### Crystals of three elements: density, minimum direct gap and mean nearest-neighbour distance

For 9 crystals of three elements, the table gives the density, minimum direct gap and mean nearest-neighbour distance as calculated with PBEsol in Quantum ESPRESSO.

```
crystal             density (g/cm³)  minimum direct gap (eV)  mean nearest-neighbour distance (Å)
InAg7O4 (P2/m)                  7.3                      0.9                               2.0882
K4CdAs2 (R-3m)                  2.7                      0.8                               2.9674
KMgP (P4/nmm)                   2.1                      1.8                               2.8722
Cs3TlCl6 (Fm-3m)                3.6                      2.7                               2.9389
Al4GeO8 (C2/m)                  3.9                      4.0                               1.8026
Mg5CdSe6 (P3m1)                 3.7                      1.7                               2.5779
ZnSb2O6 (P4_2/mnm)              6.5                      0.8                               2.0064
VGaO4 (Cmcm)                    4.4                      3.2                               1.7501
Ga6AsP5 (Cm)                    4.4                      1.4                               2.3583
```

The table places K4CdAs2 at one end of the mean nearest-neighbour distance range, with 2.9674 Å, and VGaO4 at the other, with 1.7501 Å. As a rule, where the density is higher, the mean nearest-neighbour distance is smaller. Compare InAg7O4 with VGaO4: InAg7O4 has the higher density, 7.3 g/cm³ against 4.4 g/cm³, while its mean nearest-neighbour distance of 2.0882 Å is larger than the 1.7501 Å of VGaO4.